Calculated electronic permittivity, mean nearest-neighbour distance, density and band gap of crystals that contain oxygen

For 15 crystals that contain oxygen, the electronic permittivity, mean nearest-neighbour distance, density and band gap were calculated with PBE using VASP 6.6.1, and the results are given below. Calculated with PBE, band gaps are usually smaller than the measured ones. The calculated densities are usually slightly low, since PBE usually gives volumes slightly larger than measured.

\begin{tabular}{lrrrrr}
\hline
crystal & structure & electronic relative permittivity & mean nearest-neighbour distance (Å) & density (g/cm³) & band gap (eV) \\
\hline
ZrTiO4 & P-4m2 & 6.845 & 1.992 & 5.17 & 2.4 \\
Sr2TiPbO6 & Amm2 & 5.446 & 2.075 & 6.04 & 0.9 \\
YAgO2 & R-3m & 5.441 & 2.375 & 6.50 & 1.1 \\
SrCaZrTiO6 & I-4 & 5.354 & 2.102 & 4.70 & 2.8 \\
ZrHfCd2O6 & R3 & 4.884 & 2.124 & 7.19 & 2.3 \\
LaY3Al4O12 & Im-3m & 4.696 & 2.021 & 5.61 & 3.0 \\
MgZrO3 & R3c & 4.297 & 2.051 & 4.62 & 4.7 \\
LiInO2 & Cmmm & 3.927 & 2.010 & 4.65 & 1.4 \\
Li8TiO6 & R-3 & 3.757 & 1.940 & 2.62 & 3.3 \\
GaSbO4 & P3\_121 & 3.451 & 1.866 & 4.30 & 2.2 \\
Mg2SiO4 & I4/mmm & 3.286 & 1.820 & 3.56 & 3.5 \\
Li3Al2GaO6 & P31m & 3.286 & 1.796 & 3.14 & 1.4 \\
CO2 & P4\_32\_12 & 3.282 & 1.380 & 3.11 & 6.5 \\
LiTaO3 & Cmcm & 3.201 & 1.918 & 5.43 & 3.7 \\
LiAlO2 & R3m & 2.985 & 1.895 & 3.03 & 5.4 \\
\hline
\end{tabular}

Crystals with a higher electronic permittivity mostly have a larger mean nearest-neighbour distance as well. ZrTiO4 departs from this pattern relative to ZrHfCd2O6. Its electronic permittivity is higher, 6.845 against 4.884, while its mean nearest-neighbour distance is smaller, 1.992 Å against 2.124 Å. Li3Al2GaO6 compared with LiAlO2 gives a second exception. Its electronic permittivity is higher (3.286 against 2.985), and its mean nearest-neighbour distance is nevertheless smaller (1.796 Å against 1.895 Å). Splitting the table gives a mean electronic permittivity of 5.351 for the 4 crystals that contain titanium and 3.885 for all others.